Calculations with PBEsol in VASP 6.6.1 gave minimum direct gap and formation energy for 9 crystals of space group C2/m, as tabulated below.

<table>
<tr><th>crystal</th><th>minimum direct gap (eV)</th><th>formation energy (eV/atom)</th></tr>
<tr><td>Mg3ZnO4</td><td>3.6</td><td>−2.470</td></tr>
<tr><td>Lu2Pb2O7</td><td>1.2</td><td>−2.112</td></tr>
<tr><td>ZrHfSn2S8</td><td>0.3</td><td>−0.944</td></tr>
<tr><td>SrCa4O5</td><td>3.7</td><td>−3.003</td></tr>
<tr><td>Lu2Sn2O7</td><td>2.7</td><td>−2.589</td></tr>
<tr><td>Y2ScGaN4</td><td>1.3</td><td>−1.386</td></tr>
<tr><td>Hf2Ge3O10</td><td>1.6</td><td>−2.183</td></tr>
<tr><td>TaNbO5</td><td>1.8</td><td>−2.825</td></tr>
<tr><td>BaZr2O5</td><td>3.3</td><td>−3.371</td></tr>
</table>

Values of formation energy range from −3.371 eV/atom for BaZr2O5 to −0.944 eV/atom for ZrHfSn2S8. The table shows a tendency for formation energy to be lower where minimum direct gap is larger. Mg3ZnO4 and TaNbO5 run against this tendency. Mg3ZnO4 has the larger minimum direct gap, 3.6 eV against 1.8 eV, yet its formation energy is higher: −2.470 eV/atom against −2.825 eV/atom.